The table below gives the volume per atom and formation energy of 11 crystals of space group C2/m that contain silicon, all calculated with LDA in VASP.

```
crystal     volume per atom (Å³)  formation energy (eV/atom)
SiGe3                      21.83                        0.01
Si5Ge                      20.14                        0.01
HfTiSi4                    14.70                       -0.66
NbWSi4                     13.75                       -0.50
TiWSi4                     13.44                       -0.48
CoNi2IrSi8                 13.24                       -0.54
HfCoNiSi2                  12.83                       -0.84
Y2Si2O7                    12.67                       -3.63
CoNiSi4                    12.45                       -0.58
Co3Ni2Si10                 12.42                       -0.59
Zr2SiGeO8                  10.49                       -3.08
```

In most cases, the crystal with the larger volume per atom also has the higher formation energy. An exception is HfTiSi4: its volume per atom is larger than that of CoNi2IrSi8 (14.70 Å³ against 13.24 Å³), yet its formation energy is lower (-0.66 eV/atom against -0.54 eV/atom). Y2Si2O7 and CoNiSi4 have nearly the same volume per atom (12.67 Å³ and 12.45 Å³) but clearly different formation energies (-3.63 eV/atom and -0.58 eV/atom).